Calculations with BLYP in VASP supply the density and lattice parameter a of 12 crystals with the rock-salt structure, and these values make up the table below. The mean atomic mass in the table is not a result of the calculations. It follows directly from the chemical formula.

```
crystal	mean atomic mass (u)	density (g/cm³)	a (Å)
PbTe	167.4	7.3	6.74
LaTe	133.3	6.1	6.63
YSb	105.3	5.5	6.32
InAs	94.9	6.1	5.91
ScS	38.5	3.4	5.31
SrO	51.8	4.7	5.26
WGe	128.2	11.8	5.25
HfC	95.3	12.2	4.70
WC	97.9	14.8	4.44
CoO	37.5	6.3	4.30
MgO	20.2	3.4	4.27
AlN	20.5	4.0	4.09
```

A general tendency may be observed here: the larger the lattice parameter a, the higher, as a rule, the mean atomic mass. One exception is ScS. Its lattice parameter a of 5.31 Å exceeds the 4.44 Å of WC, while its mean atomic mass, at 38.5 u, is lower than that of WC, at 97.9 u.